# The electron affinity, minimum direct gap and ionisation energy of films with (001) faces

Each of the 9 films with (001) faces in the table has its electron affinity, minimum direct gap and ionisation energy from a calculation with HSE06, run in VASP. Before these calculations, all structures were relaxed with a different method, r2SCAN.

```json
[
  {"crystal": "Y2HfO5(001)", "crystal structure": "Cmcm", "film": "16.1 Å", "electron affinity (eV)": 1.180, "minimum direct gap (eV)": 4.3, "ionisation energy (eV)": 5.4},
  {"crystal": "MgH2(001)", "crystal structure": "rutile", "film": "18.0 Å", "electron affinity (eV)": 1.650, "minimum direct gap (eV)": 5.0, "ionisation energy (eV)": 6.1},
  {"crystal": "NaI(001)", "crystal structure": "rock salt", "film": "12.8 Å", "electron affinity (eV)": 1.915, "minimum direct gap (eV)": 4.8, "ionisation energy (eV)": 6.7},
  {"crystal": "PbSe(001)", "crystal structure": "rock salt", "film": "12.5 Å", "electron affinity (eV)": 3.277, "minimum direct gap (eV)": 1.6, "ionisation energy (eV)": 4.8},
  {"crystal": "SnSe(001)", "crystal structure": "rock salt", "film": "15.0 Å", "electron affinity (eV)": 3.746, "minimum direct gap (eV)": 0.4, "ionisation energy (eV)": 4.1},
  {"crystal": "CaC2(001)", "crystal structure": "I4/mmm", "film": "15.8 Å", "electron affinity (eV)": 4.154, "minimum direct gap (eV)": 2.9, "ionisation energy (eV)": 7.0},
  {"crystal": "In2AsP(001)", "crystal structure": "P2_13", "film": "11.1 Å", "electron affinity (eV)": 4.181, "minimum direct gap (eV)": 1.1, "ionisation energy (eV)": 5.3},
  {"crystal": "CdO(001)", "crystal structure": "rock salt", "film": "14.1 Å", "electron affinity (eV)": 4.756, "minimum direct gap (eV)": 2.3, "ionisation energy (eV)": 5.7},
  {"crystal": "RhPSe(001)", "crystal structure": "P2_13", "film": "11.6 Å", "electron affinity (eV)": 4.774, "minimum direct gap (eV)": 0.7, "ionisation energy (eV)": 5.5}
]
```

There is a tendency for the minimum direct gap to be smaller in crystals whose electron affinity is larger. CdO(001) and SnSe(001) go against the tendency. With 4.756 eV against 3.746 eV, the electron affinity of CdO(001) is larger, while its minimum direct gap, 2.3 eV, is larger than that of SnSe(001), 0.4 eV. Another exception: CaC2(001) has a larger electron affinity than PbSe(001) (4.154 eV against 3.277 eV), yet its minimum direct gap is larger, 2.9 eV compared with 1.6 eV. Of all entries, RhPSe(001) shows the largest electron affinity and Y2HfO5(001) the smallest electron affinity.